**Table of density of states near the Fermi level and work function for films with (11-20) faces**

For 7 films with (11-20) faces, density of states near the Fermi level and work function were calculated with r2SCAN+SOC in the unnamed plane-wave code and are tabulated below. Structures were relaxed beforehand with r2SCAN.

\begin{tabular}{lrrrr}
\hline
crystal & crystal structure & film & DOS within 0.2 eV of the Fermi level (states/eV per atom) & work function (eV) \\
\hline
ThPb(11-20) & R-3m & 3.5 Å & 0.61 & 3.303 \\
Sc4GaPt3(11-20) & R-3m & 11.6 Å & 0.56 & 3.769 \\
ThPd2H2(11-20) & P6/mmm & 9.2 Å & 0.44 & 3.856 \\
V3Al2WC2(11-20) & P3m1 & 5.8 Å & 0.66 & 3.977 \\
LaAlSi2(11-20) & P-3m1 & 4.2 Å & 0.46 & 3.800 \\
SrPt2Si(11-20) & P6\_222 & 10.3 Å & 0.32 & 3.698 \\
Sb3Te2(11-20) & R-3m & 10.5 Å & 0.42 & 4.758 \\
\hline
\end{tabular}

Here the density of states near the Fermi level and the work function are not clearly related. The largest work function belongs to Sb3Te2(11-20) (4.758 eV), the smallest to ThPb(11-20) (3.303 eV).